Crystals of space group Immm: formation energy and density

This table gives calculated values of the formation energy and density for 8 crystals of space group Immm. The calculations used PBEsol as implemented in GPAW.

| crystal | formation energy (eV/atom) | density (g/cm³) |
|---|---|---|
| InCd3 | 0.04 | 8.4 |
| AlRu3 | -0.11 | 10.3 |
| Ge2SnTe3 | -0.14 | 6.5 |
| Sr3As2 | -1.01 | 3.5 |
| Ge3PbO8 | -1.47 | 7.2 |
| MgZn3F8 | -2.60 | 4.5 |
| BaY2CuO5 | -2.75 | 6.3 |
| AlFeF5 | -2.76 | 3.5 |

The highest formation energy in the table belongs to InCd3 (0.04 eV/atom), the lowest to AlFeF5 (-2.76 eV/atom). The formation energy generally follows the density. A higher density usually comes with a higher formation energy, though not in every case. BaY2CuO5 and Sr3As2 go against this tendency. The density of BaY2CuO5 is higher (6.3 g/cm³ against 3.5 g/cm³), while its formation energy is lower: -2.75 eV/atom against -1.01 eV/atom.